Calculated maximum zone-centre phonon frequency without LO shift, minimum optical phonon frequency and mean nearest-neighbour distance of crystals that contain yttrium

For 11 crystals that contain yttrium, we calculated the maximum zone-centre phonon frequency without LO shift, minimum optical phonon frequency and mean nearest-neighbour distance with rev-vdW-DF2, using CP2K 2026.2, and the results are collected in the table below. The mean atomic mass in the table is not a calculated result, but follows directly from the chemical formula.

```
crystal     structure  max. phonon at Γ, no LO shift (cm⁻¹)  mean atomic mass (u)  min. optical phonon at Γ (cm⁻¹)  mean nearest-neighbour distance (Å)
YPb3       Cu3Au type                                   113                 177.6                             62.2                                 3.49
YPt3       Cu3Au type                                   200                 168.5                            119.7                                 2.90
YSn3       Cu3Au type                                   140                 111.3                             70.8                                 3.37
Li3Y            Fm-3m                                   320                  27.4                            224.8                                 3.12
Y3PbC           Pm-3m                                   410                  97.2                             88.4                                 2.65
YSc2N3         I4/mmm                                   578                  36.8                             70.8                                 2.22
YGa3       Cu3Au type                                   194                  74.5                            -35.5                                 3.02
YAl3            Fm-3m                                   240                  42.5                            143.0                                 2.97
YGaN2            R-3m                                   573                  46.7                             68.3                                 2.28
LaYAl4Rh6      P6/mmm                                   424                  79.4                             18.6                                 2.61
Y3TlC           Pm-3m                                   299                  96.6                             78.8                                 2.65
```

The largest mean nearest-neighbour distance in the table belongs to YPb3 (3.49 Å), and the smallest belongs to YSc2N3 (2.22 Å). The mean nearest-neighbour distance and the maximum zone-centre phonon frequency without LO shift largely run against each other, so a larger mean nearest-neighbour distance mostly comes with a lower maximum zone-centre phonon frequency without LO shift. Compare Li3Y with YPt3. The mean nearest-neighbour distance is larger for Li3Y (3.12 Å against 2.90 Å), but the maximum zone-centre phonon frequency without LO shift of Li3Y is higher (320 cm⁻¹ against 200 cm⁻¹).

As is customary, imaginary phonon frequencies are reported here as negative values, and a structure that shows one is not stable in the form considered.